# Density of states near the Fermi level and volume per atom for a set of crystals that contain antimony

Listed here are density of states near the Fermi level and volume per atom for 16 crystals that contain antimony. They were obtained from calculations with GPAW 26.7.0 at the LDA level.

| crystal | structure | DOS within 0.2 eV of the Fermi level (states/eV per atom) | volume per atom (Å³) |
|---|---|---|---|
| In2SbP | P3m1 | 0.051 | 28.68 |
| Tl4Bi3Sb | I4/mmm | 0.469 | 28.46 |
| GaSb | R-3m | 0.045 | 27.88 |
| Al2InSbP2 | P3m1 | 0.143 | 23.89 |
| Au2BiSb | P4/mmm | 0.488 | 22.44 |
| GaSb | Immm | 0.384 | 22.07 |
| AlSb | I4_1/amd | 0.506 | 21.95 |
| AlSb | R-3m | 0.522 | 21.83 |
| GaSb | CsCl type | 0.517 | 21.59 |
| AlSb | CsCl type | 0.513 | 21.21 |
| AuPdSnSb | P3m1 | 0.389 | 20.77 |
| AlInSbN | P3m1 | 0.229 | 20.63 |
| PdSb | NiAs type | 0.429 | 19.64 |
| LiAg2Sb | Heusler | 0.121 | 17.60 |
| BSbP2 | P-4m2 | 0.319 | 17.31 |
| Cu3Ag3Sb2 | Pmm2 | 0.274 | 16.26 |

No clear relation between the density of states near the Fermi level and the volume per atom is apparent in this table.